# Computed minimum direct gaps of crystals that contain chlorine

Calculated values of minimum direct gaps follow for 8 crystals that contain chlorine. Method: PBE0. Program: PySCF 2.15.1. All geometries come from a prior relaxation with PBE+D3(BJ). The mean atomic mass is not a calculated result. It follows from the formula.

| crystal | structure | minimum direct gap (eV) | mean atomic mass (u) |
|---|---|---|---|
| LiAlCl4 | P-4m2 | 3.723 | 29.3 |
| AlCl3 | C2/m | 7.422 | 33.3 |
| TiSnN2Cl2 | Pmm2 | 3.088 | 44.2 |
| HfTiN2Cl2 | Pmm2 | 2.819 | 54.2 |
| Al2Se2BrCl | Pmm2 | 2.978 | 54.5 |
| ZnCdNCl | P3m1 | 0.828 | 56.8 |
| ZnPbNCl | P3m1 | 3.354 | 80.5 |
| BiTeCl | P6_3mc | 2.399 | 124.0 |

The minimum direct gap ranges from 0.828 eV for ZnCdNCl to 7.422 eV for AlCl3. Sorting by minimum direct gap roughly reverses the order by mean atomic mass. A larger minimum direct gap mostly means a lower mean atomic mass.

The trend fails for ZnPbNCl and HfTiN2Cl2. Of the two, ZnPbNCl has the larger minimum direct gap, at 3.354 eV against 2.819 eV. Yet its mean atomic mass of 80.5 u is higher than the 54.2 u of HfTiN2Cl2. The 3 crystals that contain aluminium have a mean minimum direct gap of 4.708 eV. The others average 2.498 eV.